For 13 crystals that contain sulfur, minimum direct gap, effective hole mass and effective electron mass were computed with GLLB-SC, using GPAW, and are collected below. Structures were relaxed beforehand with r2SCAN.

```
crystal,structure,minimum direct gap (eV),hole mass (mₑ),electron mass (mₑ)
MgGeSnS3,P3m1,0.9,0.264,0.3
Pb2TeS,Pmm2,1.2,0.162,0.2
ZnHgS2,P6_3mc,1.2,0.313,0.1
Ga2HgS4,Ama2,1.7,0.546,0.2
InTlS2,R-3m,2.0,0.339,0.3
ZnPbS2,R3m,2.6,0.749,0.3
Mg5HgS6,P3m1,2.7,0.605,0.3
HgS,P3_221,2.8,1.330,0.6
SnSeS,I2_12_12_1,3.0,0.685,0.3
Cs2S3,Cmc2_1,3.0,4.991,0.8
SiS2,P6_222,3.6,1.070,0.4
ZnAlGaS4,I-4,4.8,0.584,0.3
CaS,rock salt,5.5,0.615,0.4
```

Sorting by minimum direct gap roughly sorts by effective hole mass as well, with a larger minimum direct gap usually meaning a larger effective hole mass. Compared with ZnPbS2, ZnAlGaS4 has a larger minimum direct gap, 4.8 eV against 2.6 eV, and nevertheless a smaller effective hole mass, 0.584 mₑ against 0.749 mₑ.